### Crystals that contain lead: density and volume per atom

We calculated the density and volume per atom of 7 crystals that contain lead. The method was SevenNet-l3i5+D3(BJ), and the program was SevenNet. The mean atomic mass in the table comes from the formula alone. No calculation was needed for it.

| crystal | structure | density (g/cm³) | mean atomic mass (u) | volume per atom (Å³) |
|---|---|---|---|---|
| TiZn2PbO6 | R3 | 7.01 | 48.2 | 11.41 |
| BaTi2PbO6 | Amm2 | 6.92 | 53.6 | 12.87 |
| ZrTi2Pb3O9 | Cmmm | 8.02 | 63.5 | 13.14 |
| Sr2TiPbO6 | I4/m | 6.51 | 52.6 | 13.43 |
| NaLaPb2O6 | I-42m | 7.63 | 67.2 | 14.63 |
| Ba2HfPbO6 | P4/mmm | 8.19 | 75.6 | 15.34 |
| Ba2PbO4 | I4/mmm | 7.16 | 78.0 | 18.09 |

The volume per atom generally increases with the mean atomic mass. This holds for most, though not necessarily all, of the crystals. The trend does not hold for BaTi2PbO6 and Sr2TiPbO6. BaTi2PbO6 has a higher mean atomic mass than Sr2TiPbO6 (53.6 u and 52.6 u). Its volume per atom of 12.87 Å³ is still smaller than the 13.43 Å³ of Sr2TiPbO6. Averaged over the 4 crystals that contain titanium, the volume per atom is 12.71 Å³. Averaged over the rest, it is 16.02 Å³.